We calculated the density and mean nearest-neighbour distance of 12 crystals that contain nitrogen with PET-MAD-S 1.6, using UPET 0.3.1, and collected the results in the table. The mean atomic mass is not a calculated result. It follows directly from the formula.

\begin{tabular}{lrrrr}
\hline
crystal & structure & density (g/cm³) & mean atomic mass (u) & mean nearest-neighbour distance (Å) \\
\hline
Nb4CN3 & P-3m1 & 8.1 & 53.2 & 2.198 \\
Ga4AsPN2 & I-42m & 5.4 & 51.6 & 2.121 \\
Cu4SnN4 & P-43m & 6.8 & 47.7 & 2.020 \\
YSc2Al2N5 & Immm & 4.6 & 30.3 & 2.125 \\
TaNbN2 & P-62m & 11.6 & 75.5 & 2.225 \\
LaAlInN3 & P3m1 & 7.0 & 53.8 & 2.282 \\
Zr4HfV2N7 & Cm & 7.9 & 53.1 & 2.157 \\
Ba2Sn2N3F3 & Cm & 6.1 & 61.1 & 2.236 \\
Al2GaN3 & Cmc2\_1 & 4.3 & 27.6 & 1.897 \\
Ga2InB2N5 & I-4m2 & 6.0 & 34.6 & 1.783 \\
Ga5InN6 & Pm & 6.3 & 45.6 & 1.956 \\
HfNb3N4 & C2/m & 9.5 & 64.2 & 2.241 \\
\hline
\end{tabular}

LaAlInN3 has the largest mean nearest-neighbour distance, 2.282 Å, and Ga2InB2N5 the smallest, 1.783 Å. In most cases a crystal with a larger mean nearest-neighbour distance than another also has a higher mean atomic mass.

An exception is LaAlInN3: its mean nearest-neighbour distance is larger than that of TaNbN2 (2.282 Å against 2.225 Å), yet its mean atomic mass is lower (53.8 u against 75.5 u). A similar mean nearest-neighbour distance does not mean a similar mean atomic mass. Ga4AsPN2 and YSc2Al2N5 have a mean nearest-neighbour distance of 2.121 Å and 2.125 Å, but a mean atomic mass of 51.6 u and 30.3 u. Whether all of these crystals can be made is beyond what such calculations show, and some are only known on paper.